**Crystals of space group P4/mmm that contain bromine: lattice parameter a, Debye temperature, effective electron mass and bulk modulus**

All lattice parameter a, Debye temperature, effective electron mass and bulk modulus values in the following table come from PBEsol calculations in Quantum ESPRESSO. The table covers 9 crystals of space group P4/mmm that contain bromine.

| crystal | a (Å) | elastic Debye temperature (K) | electron mass (mₑ) | bulk modulus (GPa) |
|---|---|---|---|---|
| SrCa2AsBr3 | 5.94 | 259.52 | 0.38 | 36 |
| Sr2CaAsBr3 | 6.12 | 242.13 | 0.38 | 34 |
| Cs2IBr | 5.26 | 101.51 | 0.35 | 11 |
| K2IBr | 4.79 | 149.26 | 0.35 | 14 |
| NaLiBr2 | 4.04 | 240.44 | 0.32 | 25 |
| CsRbBr2 | 4.14 | 123.52 | 0.30 | 13 |
| KAgBr2 | 4.29 | 164.14 | 0.23 | 28 |
| Tl2BrCl | 5.43 | 133.60 | 0.22 | 28 |
| CsPbBrCl2 | 5.61 | 147.64 | 0.20 | 24 |

Of all entries, SrCa2AsBr3 has the highest Debye temperature, at 259.52 K, and Cs2IBr the lowest, at 101.51 K. On the whole, Debye temperature rises with bulk modulus in this table, though not in every case. Among the exceptions I count Tl2BrCl and K2IBr. Here the crystal with the higher bulk modulus, Tl2BrCl (28 GPa against 14 GPa), has the lower Debye temperature (133.60 K against 149.26 K). Among the 3 crystals that contain caesium, the Debye temperature averages 124.22 K. The remaining crystals average 198.18 K.